Crystals that contain molybdenum: Fermi velocity, formation energy and mean nearest-neighbour distance

Using VASP at the PW91 level, we have calculated the Fermi velocity, formation energy and mean nearest-neighbour distance of 9 crystals that contain molybdenum, and the table below sets them side by side. The mean atomic mass in the table is not a result of the calculations but follows directly from the formula.

```
crystal  structure  mean atomic mass (u)  mean Fermi velocity (×10⁵ m/s)  formation energy (eV/atom)  mean nearest-neighbour distance (Å)
PtMo       WC type                   146                             5.5                     −0.1641                                2.792
NiMo          R-3m                    77                             4.0                      0.1836                                2.676
RuMo       WC type                    99                             4.9                      0.0552                                2.743
AlMo          R-3m                    61                             5.6                     −0.0205                                2.785
NbMo          Cmmm                    94                             7.6                     −0.0697                                2.792
WMo3        P4/mmm                   118                             4.7                     −0.0040                                2.743
AgMo       WC type                   102                             5.8                      0.5085                                2.773
IrMo          R-3m                   144                             6.1                     −0.1288                                2.767
IrMo       WC type                   144                             5.6                     −0.2104                                2.763
```

The Fermi velocity ranges from 4.0 ×10⁵ m/s for NiMo up to 7.6 ×10⁵ m/s for NbMo. In most cases, a crystal with a higher Fermi velocity also has a larger mean nearest-neighbour distance, though this should be read as a tendency rather than a strict rule. Looking closely, IrMo (R-3m) and PtMo do not fit the pattern. The Fermi velocity is 6.1 ×10⁵ m/s for IrMo (R-3m) and 5.5 ×10⁵ m/s for PtMo, while the mean nearest-neighbour distance is 2.767 Å for IrMo (R-3m) and 2.792 Å for PtMo, so the mean nearest-neighbour distance of IrMo (R-3m) is smaller.